**Calculated mean nearest-neighbour distance, band gap and density of crystals that contain phosphorus**

This table collects mean nearest-neighbour distance, band gap and density for 11 crystals that contain phosphorus, all obtained from r2SCAN calculations in VASP.

\begin{tabular}{lrrr}
\hline
crystal & mean nearest-neighbour distance (Å) & band gap (eV) & density (g/cm³) \\
\hline
Ta4CoP (P4/mcc) & 2.5379 & 0.000 & 14.6 \\
Ta4AsP3 (Cm) & 2.5374 & 0.000 & 11.5 \\
TaNb3P4 (Pmm2) & 2.5369 & 0.000 & 7.6 \\
Cd2GeSnAsP3 (Cm) & 2.4404 & 0.000 & 4.9 \\
LiFeP (P4/nmm) & 2.3328 & 0.000 & 4.0 \\
CdP4 (P4\_12\_12) & 2.2794 & 1.350 & 3.8 \\
Al4P3N (R3m) & 2.1850 & 0.893 & 2.5 \\
Pb2P2O7 (Fd-3m) & 1.9391 & 0.000 & 7.9 \\
Ge4P5N3 (R3) & 1.9353 & 0.000 & 4.8 \\
CsKPO3F (Pnma) & 1.9214 & 5.476 & 3.5 \\
Al3B3PN5 (Amm2) & 1.6171 & 0.000 & 2.7 \\
\hline
\end{tabular}

The density is highest for Ta4CoP, at 14.6 g/cm³, and lowest for Al4P3N, at 2.5 g/cm³. Most crystals with a larger mean nearest-neighbour distance also show a higher density.

Compare LiFeP and Pb2P2O7. The mean nearest-neighbour distance is 2.3328 Å for LiFeP and 1.9391 Å for Pb2P2O7, and the density is 4.0 g/cm³ for LiFeP and 7.9 g/cm³ for Pb2P2O7. The crystal with the larger mean nearest-neighbour distance thus has the lower density, against the tendency. With a mean nearest-neighbour distance of 2.5379 Å for Ta4CoP and 2.5369 Å for TaNb3P4, the two are almost equal in mean nearest-neighbour distance. Their density, at 14.6 g/cm³ and 7.6 g/cm³, is not.

Some of these crystals exist only on paper, and calculations of this kind do not show which ones can be made.